**Point defects in crystals that contain fluorine: calculated substitution energy and gap between filled and empty levels**

Table 1 lists the substitution energy and gap between filled and empty levels of 15 point defects in crystals that contain fluorine. I calculated all values with r2SCAN in VASP.

| crystal | crystal structure | defect | substitution energy (eV) | gap between filled and empty levels (eV) |
|---|---|---|---|---|
| AlF3 | R-3c | Si-doped, cell of 32 atoms | 6.807 | 0.88 |
| LiHF2 | R-3m | S-doped, cell of 32 atoms | 6.748 | 0.00 |
| LiF | rock salt | H-doped, cell of 54 atoms | 5.593 | 8.31 |
| ZnF2 | rutile | Au-doped, cell of 24 atoms | 5.574 | 1.09 |
| CaCrF4 | I4/mcm | H-doped, cell of 24 atoms | 4.912 | 2.22 |
| RbCdF3 | cubic perovskite | Ag-doped, cell of 35 atoms | 3.653 | 0.00 |
| MgInAg2F7 | Imma | Tl-doped, cell of 44 atoms | 3.274 | 1.38 |
| Cs2IF | P4/mbm | S-doped, cell of 32 atoms | 2.462 | 1.37 |
| Rb2MnF4 | I4/mmm | Ni-doped, cell of 28 atoms | 1.867 | 2.11 |
| MnF2 | P4_2/mnm | Fe-doped, cell of 24 atoms | 1.647 | 1.19 |
| Sr3AlO4F | I4/mcm | Ca-doped, cell of 36 atoms | 0.489 | 4.96 |
| MoBiF6 | R-3 | Pb-doped, cell of 32 atoms | -0.443 | 0.00 |
| Li4Co3OF8 | Cm | Mn-doped, cell of 48 atoms | -1.107 | 0.05 |
| AgAuF4 | I4/mcm | Pb-doped, cell of 24 atoms | -2.692 | 0.00 |
| LiPF6 | R-3 | Nb-doped, cell of 32 atoms | -3.297 | 5.46 |

In this set, the substitution energy is highest for Si-doped AlF3 and lowest for Nb-doped LiPF6, at 6.807 eV and -3.297 eV respectively. Knowing the gap between filled and empty levels of a crystal here gives no clear indication of its substitution energy.

The defects considered here carry no charge. Their energies are referenced to the pure elements, with which atoms are exchanged.